Exercise: density of states near the Fermi level and Fermi velocity for a set of crystals of two elements

Consider the following 14 crystals of two elements. Their density of states near the Fermi level and Fermi velocity were calculated using GPAW at the SCAN level, and the results are given in the table. It should be borne in mind that the atomic positions and cell shapes come from a prior relaxation with PBEsol. The mean atomic mass is not a result of the calculations. It follows directly from the chemical formula.

```
crystal    structure  DOS within 0.2 eV of the Fermi level (states/eV per atom)  mean Fermi velocity (×10⁵ m/s)  mean atomic mass (u)
ScB2          P6/mmm                                                       0.28                            6.30                 22.19
VSi2          I4/mmm                                                       0.38                            5.33                 35.70
CoSi2         P6/mmm                                                       0.88                            3.89                 38.37
CuS         P4_2/mmc                                                       0.38                            6.39                 47.80
VZn3      Cu3Au type                                                       0.44                            4.00                 61.77
NbZn3     Cu3Au type                                                       0.32                            5.82                 72.26
FePd       NiAs type                                                       0.84                            3.53                 81.13
Cu3Pt     Cu3Au type                                                       0.43                            6.12                 96.43
SnAs       rock salt                                                       0.29                           15.94                 96.82
TaAl          P4/mmm                                                       0.33                            6.46                103.97
TaAs     zinc blende                                                       1.15                            3.06                127.94
LuY             R-3m                                                       1.40                            3.41                131.94
AlRe2         I4/mmm                                                       0.46                            4.80                133.13
W2Mo       CdI2 type                                                       0.45                            8.54                154.54
```

Looking down the Fermi velocity column, the values run from 3.06 ×10⁵ m/s for TaAs up to 15.94 ×10⁵ m/s for SnAs. As a general tendency, where the Fermi velocity is higher, the density of states near the Fermi level is lower. This does not hold for every pair. Although the Fermi velocity of W2Mo (8.54 ×10⁵ m/s) is higher than that of NbZn3 (5.82 ×10⁵ m/s), the density of states near the Fermi level of W2Mo is higher: 0.45 states/eV per atom against 0.32 states/eV per atom.